# Computed distance to the site's neighbours, maximum gap near the Fermi level and change in volume per atom of point defects in crystals that contain molybdenum

The following table presents the distance to the site's neighbours, maximum gap near the Fermi level and change in volume per atom of 10 point defects in crystals that contain molybdenum, as calculated with rVV10 using the unnamed plane-wave code.

| crystal | crystal structure | defect | mean distance to neighbours (Å) | max. gap near the Fermi level (eV) | change in volume (%) |
|---|---|---|---|---|---|
| Mo4Te3Se4S | Pm | Sb-doped, cell of 24 atoms | 2.826 | 0.4 | -0.609 |
| MoSe2 | P6_3/mmc | Ga-doped, cell of 24 atoms | 2.625 | 0.4 | 2.103 |
| W2Mo2TeSe7 | Cm | As-doped, cell of 48 atoms | 2.592 | 0.8 | -0.938 |
| MoTe2 | P6_3/mmc | 6.25% Se | 2.590 | 0.7 | -1.147 |
| Mo4Te5S3 | Cm | 16.7% As | 2.582 | 0.3 | -0.142 |
| WMoS4 | Cm | As-doped, cell of 36 atoms | 2.580 | 0.7 | -0.045 |
| WMoSe2S2 | Pm | 12.5% Re | 2.483 | 0.7 | -0.245 |
| WMoTe4 | P-6m2 | S-doped, cell of 24 atoms | 2.454 | 0.7 | -1.644 |
| MoS2 | P6_3/mmc | C-doped, cell of 24 atoms | 2.040 | 0.2 | -0.576 |
| MoO3 | P2_1/m | N-doped, cell of 32 atoms | 2.004 | 0.8 | 0.325 |

The distance to the site's neighbours does not follow the maximum gap near the Fermi level in any recognizable way across the crystals listed. Taken as a group, the 5 crystals that contain tellurium reach a mean distance to the site's neighbours of 2.609 Å. The mean for the rest of the table is 2.346 Å.